### Band gap, Poisson's ratio, transverse speed of sound and shear modulus of crystals that contain hydrogen: calculated values

Listed below are 7 crystals that contain hydrogen with their band gap, Poisson's ratio, transverse speed of sound and shear modulus, calculated in VASP at the PBEsol level.

| crystal | structure | band gap (eV) | Poisson's ratio | transverse speed of sound (km/s) | shear modulus (GPa) |
|---|---|---|---|---|---|
| Sr3Ga3SiGe2H3 | R3 | 0.3 | 0.1805 | 2.98 | 43.4 |
| Cs3KH4 | Pm-3m | 1.3 | 0.2103 | 1.59 | 8.0 |
| ZrTi3H8 | I4/mmm | 0.0 | 0.4147 | 2.42 | 26.4 |
| CsKH2 | P4/mmm | 1.8 | 0.2132 | 1.79 | 8.5 |
| LiAgH2 | R-3m | 0.5 | 0.2899 | 2.02 | 19.6 |
| Mg2AsH | P4/mmm | 0.0 | 0.2308 | 3.57 | 40.9 |
| LuTi3H8 | Pm-3m | 0.0 | 0.3642 | 2.61 | 39.9 |

The band gap and the transverse speed of sound tend to move in opposite directions: where the band gap is larger, the transverse speed of sound is mostly lower. The tendency does not hold for Sr3Ga3SiGe2H3 compared with ZrTi3H8. Although the band gap of Sr3Ga3SiGe2H3 is larger, at 0.3 eV against 0.0 eV, its transverse speed of sound of 2.98 km/s is higher than the 2.42 km/s of ZrTi3H8.